Below you'll find 9 crystals of four elements with their maximum zone-centre phonon frequency without LO shift, minimum optical phonon frequency and formation energy. These are calculated values. The method was MACE-MPA-0, run in MACE 0.3.16.

| crystal | max. phonon at Γ, no LO shift (cm⁻¹) | min. optical phonon at Γ (cm⁻¹) | formation energy (eV/atom) |
|---|---|---|---|
| TaNbAg2O6 (C2) | 688 | -34.6 | -2.0513 |
| Pd2Ru3Si3Ge2 (Cmmm) | 270 | -47.3 | -0.3137 |
| TaNbH2O6 (R-3) | 1250 | -1338.2 | -2.0894 |
| Sr2NbBiS6 (P4/mmm) | 354 | -173.6 | -0.9477 |
| AlInSbP (R3m) | 410 | 49.8 | -0.2371 |
| Ti4In2BO (P-3m1) | 451 | 60.3 | -0.8881 |
| YAlRu3Si (P6_3/mmc) | 366 | -60.1 | -0.5246 |
| KYHf2O6 (Amm2) | 776 | -51.2 | -3.3691 |
| Na2Li2SO (R-3m) | 400 | -211.6 | -1.1494 |

Crystals with a higher maximum zone-centre phonon frequency without LO shift mostly have a lower formation energy. It is a tendency, not a strict rule. Compare AlInSbP with Sr2NbBiS6. AlInSbP has the higher maximum zone-centre phonon frequency without LO shift of the two, 410 cm⁻¹ against 354 cm⁻¹. Its formation energy is still higher, -0.2371 eV/atom against -0.9477 eV/atom. The formation energy ranges from -3.3691 eV/atom for KYHf2O6 to -0.2371 eV/atom for AlInSbP. The 5 crystals that contain oxygen have a mean formation energy of -1.9095 eV/atom. The others average -0.5058 eV/atom.

Please read the negative entries in the phonon table as imaginary frequencies. Each of them shows that the structure is not stable in this form. Whether every crystal here can be made is a separate question. These calculations do not answer it, and some of the crystals exist only on paper.